Computed bulk modulus, Debye temperature, longitudinal speed of sound and density of elemental crystals

Below are 15 elemental crystals with their bulk modulus, Debye temperature, longitudinal speed of sound and density. All values are calculated: PET-OMat-S, run in UPET.

```
crystal  structure  bulk modulus (GPa)  elastic Debye temperature (K)  longitudinal speed of sound (km/s)  density (g/cm³)
Tl             hcp               28.04                             52                               1.707           10.764
Bi           Pm-3m               44.41                            138                               2.639            9.843
Te          P3_121               24.46                            141                               2.580            6.023
Sn         diamond               33.85                            181                               3.271            5.352
Ta             bcc              187.34                            185                               3.764           16.465
V              bcc              165.94                            196                               5.372            6.296
Ag             hcp               86.98                            201                               3.456           10.034
Sb           Pm-3m               38.29                            217                               3.349            6.823
Hf             hcp              105.84                            247                               3.727           13.227
Ge            Ia-3               53.52                            291                               4.214            5.532
Cu             hcp              142.71                            341                               4.810            8.937
Ge        I4_1/amd               69.02                            341                               4.626            6.234
Mg             hcp               31.42                            388                               5.691            1.780
Ni             fcc              206.69                            483                               6.045            9.054
C              R-3              351.92                           2102                              16.701            3.516
```

Crystals with a higher Debye temperature mostly have a higher longitudinal speed of sound too. Sb and Ta go against this. Sb has the higher Debye temperature (217 K against 185 K), yet its longitudinal speed of sound is lower: 3.349 km/s against 3.764 km/s. Of all entries, C has the highest longitudinal speed of sound (16.701 km/s) and Tl the lowest (1.707 km/s).